We calculate the band gaps of 15 crystals that contain oxygen with MS2 in VASP and collect the values in the table below. A relaxation with PBEsol provides the crystal structures used here. The mean atomic mass is not a result of the calculations but follows from the formula.

<table>
<tr><th>crystal</th><th>mean atomic mass (u)</th><th>band gap (eV)</th></tr>
<tr><td>ScGa3O6 (Cm)</td><td>35.01</td><td>3.1</td></tr>
<tr><td>TiO2 (P6_422)</td><td>26.62</td><td>3.8</td></tr>
<tr><td>HfSn3O8 (Pmmm)</td><td>55.22</td><td>1.2</td></tr>
<tr><td>MgSc4ZnO8 (F-43m)</td><td>28.39</td><td>4.0</td></tr>
<tr><td>MoS2O9 (Cmmm)</td><td>25.34</td><td>0.0</td></tr>
<tr><td>TiO2 (rutile)</td><td>26.62</td><td>2.2</td></tr>
<tr><td>Y2O3 (P-3m1)</td><td>45.16</td><td>4.5</td></tr>
<tr><td>BC2O (Pmm2)</td><td>12.71</td><td>0.0</td></tr>
<tr><td>HfTi2NbO8 (Cmm2)</td><td>41.26</td><td>0.0</td></tr>
<tr><td>InHgO (P4/mmm)</td><td>110.47</td><td>0.0</td></tr>
<tr><td>GaInO3 (R32)</td><td>46.51</td><td>1.8</td></tr>
<tr><td>Mg4Ta2O9 (P-3c1)</td><td>40.21</td><td>4.5</td></tr>
<tr><td>BaSrTi2O6 (Fm-3m)</td><td>41.67</td><td>2.2</td></tr>
<tr><td>AgTcO4 (I4_1/a)</td><td>44.81</td><td>1.4</td></tr>
<tr><td>YAgSeO (R3m)</td><td>72.94</td><td>0.3</td></tr>
</table>

Compare HfTi2NbO8 and BaSrTi2O6: similar mean atomic masses (41.26 u, 41.67 u), clearly different band gaps (0.0 eV, 2.2 eV). Knowing the mean atomic mass tells us little about the band gap here.